**The lattice parameter a, elastic constant C12, Young's modulus and elastic constant C33 of crystals of the CdI2 type from calculations**

This table gives calculated lattice parameter a, elastic constant C12, Young's modulus and elastic constant C33 for 8 crystals of the CdI2 type. All values come from LDA calculations that we run in SIESTA 5.4.2.

```
crystal  a (Å)  C12 (GPa)  Young's modulus (GPa)  C33 (GPa)
MgI2      4.11      15.18                  29.64      25.15
GeSe2     3.63      42.21                  44.29      30.39
MgBr2     3.79      18.13                  35.63      30.75
MgCl2     3.58      20.14                  38.79      31.69
NaGe2     4.00      29.71                  46.79      36.50
WS2       3.17      16.10                 112.73      58.87
HfTe2     3.86      18.83                  66.86      63.27
PtSe2     3.75      72.41                 103.47      69.59
```

Crystals with a higher Young's modulus tend to have a higher elastic constant C33 as well. GeSe2 does not follow this trend. Its Young's modulus is higher than that of MgBr2 (44.29 GPa against 35.63 GPa), but its elastic constant C33 is lower (30.39 GPa against 30.75 GPa).